### Crystals of three elements: isotopically pure lattice thermal conductivity at 300 K, minimum direct gap and minimum optical phonon frequency

For 6 crystals of three elements, the following table gives the isotopically pure lattice thermal conductivity at 300 K, minimum direct gap and minimum optical phonon frequency as calculated with r2SCAN in VASP.

```
crystal          structure  lattice thermal conductivity at 300 K, single isotopes (W/(m K))  minimum direct gap (eV)  min. optical phonon at Γ (cm⁻¹)
KMgF3     cubic perovskite                                                              7.84                    8.659                           165.58
GaAlN2               I-42d                                                            102.39                    3.428                           218.00
LaSc3N4              P-43m                                                             23.61                    2.462                           154.80
ScGa5N6              P-4m2                                                             89.48                    2.318                           105.67
Al5GaSb6             P-4m2                                                             42.36                    1.271                            44.07
Ga4BiP3              P-43m                                                             19.99                    0.305                            64.57
```

GaAlN2 has the highest minimum optical phonon frequency in the table, 218.00 cm⁻¹, and Al5GaSb6 has the lowest, 44.07 cm⁻¹. The table shows a general tendency for the minimum optical phonon frequency to increase along with the minimum direct gap, although not in every case. Compared with GaAlN2, KMgF3 has a larger minimum direct gap, 8.659 eV against 3.428 eV, but a minimum optical phonon frequency that is lower, 165.58 cm⁻¹ against 218.00 cm⁻¹. For the crystals that contain nitrogen, 3 in number, the mean minimum optical phonon frequency is 159.49 cm⁻¹, while the remaining crystals average 91.41 cm⁻¹.